We ran PET-OMAD-S in UPET 0.3.1 on 17 point defects in crystals that contain zirconium. What came out is the maximum shift of a host atom, defect formation energy and outward shift of the neighbours you see in the table.

```json
[
  {"crystal": "ZrTi2Pb3O9", "crystal structure": "Cm", "defect": "Zr-on-Pb antisite (5-fold site), cell of 30 atoms", "max. shift of a host atom (Å)": 0.644, "defect formation energy (eV)": -2.5, "mean outward shift of neighbours (Å)": -0.2},
  {"crystal": "ZrV2", "crystal structure": "cubic Laves", "defect": "V-on-Zr antisite, cell of 24 atoms", "max. shift of a host atom (Å)": 0.087, "defect formation energy (eV)": 0.6, "mean outward shift of neighbours (Å)": -0.1},
  {"crystal": "ZrO2", "crystal structure": "P2_1/c", "defect": "O vacancy (4-fold site), cell of 23 atoms", "max. shift of a host atom (Å)": 0.056, "defect formation energy (eV)": 1.3, "mean outward shift of neighbours (Å)": 0.0},
  {"crystal": "ZrTi2", "crystal structure": "P6/mmm", "defect": "Ti vacancy, cell of 35 atoms", "max. shift of a host atom (Å)": 0.081, "defect formation energy (eV)": 1.6, "mean outward shift of neighbours (Å)": 0.0},
  {"crystal": "Zr3Au", "crystal structure": "Pm-3n", "defect": "Au-on-Zr antisite, cell of 32 atoms", "max. shift of a host atom (Å)": 0.048, "defect formation energy (eV)": 1.8, "mean outward shift of neighbours (Å)": 0.0},
  {"crystal": "ZrCuSi2", "crystal structure": "P4/nmm", "defect": "Si vacancy (4-fold site), cell of 31 atoms", "max. shift of a host atom (Å)": 0.076, "defect formation energy (eV)": 2.2, "mean outward shift of neighbours (Å)": -0.1},
  {"crystal": "ZrTiSi2", "crystal structure": "Pmn2_1", "defect": "Si vacancy (next to 2 Si, 4 Ti and 3 Zr), cell of 31 atoms", "max. shift of a host atom (Å)": 0.102, "defect formation energy (eV)": 2.6, "mean outward shift of neighbours (Å)": 0.0},
  {"crystal": "ZrTi4N5", "crystal structure": "C2/m", "defect": "N vacancy (next to 6 Ti), cell of 29 atoms", "max. shift of a host atom (Å)": 0.096, "defect formation energy (eV)": 2.9, "mean outward shift of neighbours (Å)": 0.1},
  {"crystal": "ZrTi5N6", "crystal structure": "P-3m1", "defect": "N vacancy (site 1 of 3), cell of 47 atoms", "max. shift of a host atom (Å)": 0.071, "defect formation energy (eV)": 3.0, "mean outward shift of neighbours (Å)": 0.1},
  {"crystal": "ZrPtSi", "crystal structure": "Pnma", "defect": "Pt vacancy, cell of 23 atoms", "max. shift of a host atom (Å)": 0.130, "defect formation energy (eV)": 3.1, "mean outward shift of neighbours (Å)": -0.1},
  {"crystal": "ZrHf4N5", "crystal structure": "R-3m", "defect": "N vacancy (site 3 of 3), cell of 29 atoms", "max. shift of a host atom (Å)": 0.050, "defect formation energy (eV)": 3.3, "mean outward shift of neighbours (Å)": 0.0},
  {"crystal": "Zr2Hf2N3", "crystal structure": "R3m", "defect": "N vacancy (site 3 of 3), cell of 27 atoms", "max. shift of a host atom (Å)": 0.043, "defect formation energy (eV)": 3.3, "mean outward shift of neighbours (Å)": 0.0},
  {"crystal": "ZrMo2", "crystal structure": "cubic Laves", "defect": "Zr vacancy, cell of 23 atoms", "max. shift of a host atom (Å)": 0.035, "defect formation energy (eV)": 4.5, "mean outward shift of neighbours (Å)": 0.0},
  {"crystal": "ZrHfCN", "crystal structure": "R3m", "defect": "Hf vacancy, cell of 27 atoms", "max. shift of a host atom (Å)": 0.140, "defect formation energy (eV)": 6.0, "mean outward shift of neighbours (Å)": 0.1},
  {"crystal": "Zr2Hf2MoC5", "crystal structure": "R-3m", "defect": "Hf vacancy, cell of 29 atoms", "max. shift of a host atom (Å)": 0.186, "defect formation energy (eV)": 7.9, "mean outward shift of neighbours (Å)": 0.1},
  {"crystal": "Zr3NbC4", "crystal structure": "R-3m", "defect": "Zr vacancy (site 1 of 2), cell of 31 atoms", "max. shift of a host atom (Å)": 0.078, "defect formation energy (eV)": 8.5, "mean outward shift of neighbours (Å)": 0.1},
  {"crystal": "Zr2CS", "crystal structure": "P6_3/mmc", "defect": "Zr-on-C antisite, cell of 32 atoms", "max. shift of a host atom (Å)": 0.394, "defect formation energy (eV)": 9.0, "mean outward shift of neighbours (Å)": 0.2}
]
```

Sort by the maximum shift of a host atom and look at the outward shift of the neighbours. It jumps around. No clear relation.

All defects here carry no charge. The energies assume atoms are exchanged with the pure elements.